## Calculated minimum direct gap and electron affinity of films with (001) faces

We calculate the minimum direct gap and electron affinity of 7 films with (001) faces with PBE+D3, using GPAW, and collect the results in the table below. Before these calculations, we relax the crystal structures with PBE.

```json
[
  {"crystal": "ZnSn2O5(001)", "crystal structure": "Cmcm", "film": "15.6 Å", "minimum direct gap (eV)": 0.7, "electron affinity (eV)": 5.86},
  {"crystal": "AgCl(001)", "crystal structure": "rock salt", "film": "8.4 Å", "minimum direct gap (eV)": 2.5, "electron affinity (eV)": 4.44},
  {"crystal": "SiO2(001)", "crystal structure": "–", "film": "7 Å, O at the surface", "minimum direct gap (eV)": 3.6, "electron affinity (eV)": 4.47},
  {"crystal": "RbF(001)", "crystal structure": "rock salt", "film": "17.2 Å", "minimum direct gap (eV)": 4.9, "electron affinity (eV)": 0.81},
  {"crystal": "Si2SeO3(001)", "crystal structure": "–", "film": "7 Å, Se at the surface", "minimum direct gap (eV)": 2.4, "electron affinity (eV)": 4.03},
  {"crystal": "ZnO(001)", "crystal structure": "rock salt", "film": "13.0 Å", "minimum direct gap (eV)": 2.0, "electron affinity (eV)": 4.50},
  {"crystal": "Si2SO3(001)", "crystal structure": "–", "film": "7 Å, S at the surface", "minimum direct gap (eV)": 2.9, "electron affinity (eV)": 4.18}
]
```

- The electron affinity spans from 0.81 eV for RbF(001) to 5.86 eV for ZnSn2O5(001).
- Crystals with a larger minimum direct gap mostly have a smaller electron affinity.
- SiO2(001) departs from this tendency. Its minimum direct gap is larger than that of Si2SeO3(001) (3.6 eV against 2.4 eV), but its electron affinity is larger (4.47 eV against 4.03 eV).